### Computed mean nearest-neighbour distance and minimum direct gap of sheets that contain tellurium

The table lists 12 sheets that contain tellurium with their mean nearest-neighbour distance and minimum direct gap. All values were calculated with LDA in SIESTA.

```
crystal                    form  mean nearest-neighbour distance (Å)  minimum direct gap (eV)
Bi4Te3Se3              2 layers                               2.9598                      0.5
BiTeCl                 3 layers                               2.9517                      0.6
InBiTeSe2          single layer                               2.8348                      1.1
Sc2Te2Se           single layer                               2.7436                      1.0
MoTeS              single layer                               2.5097                      1.5
ScBiTeSe2          single layer                               2.8120                      0.9
Sb2Te3                 2 layers                               3.0251                      0.4
Sn3TeSeS4          single layer                               2.6178                      1.2
Mo2TeSeS2          single layer                               2.4709                      1.6
Ga2TeSe    parallel, Te over Ga                               2.4902                      0.9
GaInTe2            single layer                               2.6630                      1.5
Ga4Te2SeS          single layer                               2.4529                      1.6
```

Crystals with a larger mean nearest-neighbour distance mostly have a smaller minimum direct gap. This is a tendency, and exceptions occur. GaInTe2 and Ga2TeSe go against this tendency. GaInTe2 has the larger mean nearest-neighbour distance of the two (2.6630 Å against 2.4902 Å). Yet its minimum direct gap is larger (1.5 eV against 0.9 eV). The largest value of the mean nearest-neighbour distance is 3.0251 Å, for Sb2Te3. The smallest is 2.4529 Å, for Ga4Te2SeS.